# Table of maximum atomic spin moment and density of states near the Fermi level for films with (11-20) faces

The table contains 20 films with (11-20) faces together with their maximum atomic spin moment and density of states near the Fermi level, which were calculated with PBEsol in Quantum ESPRESSO.

| crystal | crystal structure | film | max. spin moment of an atom (μB) | DOS within 0.2 eV of the Fermi level (states/eV per atom) |
|---|---|---|---|---|
| NiPt(11-20) | R-3m | 5.4 Å | 0.96 | 1.792 |
| Ni(11-20) | hcp | 7.3 Å | 0.81 | 1.706 |
| NiPd(11-20) | WC type | 8.0 Å | 0.94 | 1.638 |
| CoNi(11-20) | WC type | 8.6 Å | 1.98 | 1.312 |
| CoNiCu(11-20) | P3m1 | 3.7 Å | 1.92 | 1.294 |
| NiCu(11-20) | R-3m | 4.9 Å | 0.49 | 1.250 |
| CoPd(11-20) | R-3m | 7.9 Å | 2.07 | 1.190 |
| CoCu(11-20) | R-3m | 7.4 Å | 1.84 | 1.067 |
| FeNi(11-20) | R-3m | 4.9 Å | 2.92 | 1.052 |
| AlCo(11-20) | R-3m | 5.4 Å | 1.12 | 1.022 |
| FeCo5(11-20) | P-6m2 | 6.1 Å | 2.88 | 0.937 |
| Al2Co(11-20) | CdI2 type | 6.9 Å | 1.18 | 0.804 |
| Ti4AlCoN2(11-20) | P-6m2 | 5.9 Å | 0.79 | 0.707 |
| MnSb(11-20) | NiAs type | 4.0 Å | 3.02 | 0.656 |
| NiCu3(11-20) | R-3m | 7.5 Å | 0.51 | 0.626 |
| Fe2Ni2AsP(11-20) | R-3m | 3.7 Å | 2.09 | 0.611 |
| Ti7Se2S5(11-20) | – | 11 Å, Se at the surface | 0.79 | 0.542 |
| Cr2Mo5B14(11-20) | – | 11 Å, Cr at the surface | 1.84 | 0.453 |
| TiAlO3(11-20) | R3c | 7.4 Å | 0.65 | 0.367 |
| Mn2Al3B10(11-20) | – | 8 Å, Mn at the surface | 2.23 | 0.321 |

The density of states near the Fermi level and the maximum atomic spin moment did not appear to be related in any clear way. MnSb(11-20) had the largest maximum atomic spin moment of all the crystals, 3.02 μB, whereas the maximum atomic spin moment of NiCu(11-20) was the smallest, 0.49 μB. For CoCu(11-20) and FeNi(11-20), the density of states near the Fermi level was nearly equal, 1.067 states/eV per atom against 1.052 states/eV per atom, yet the maximum atomic spin moment differed clearly, 1.84 μB against 2.92 μB. Splitting the table into the 3 crystals that contain iron and the rest gave a mean maximum atomic spin moment of 2.63 μB for the first group and 1.36 μB for the second.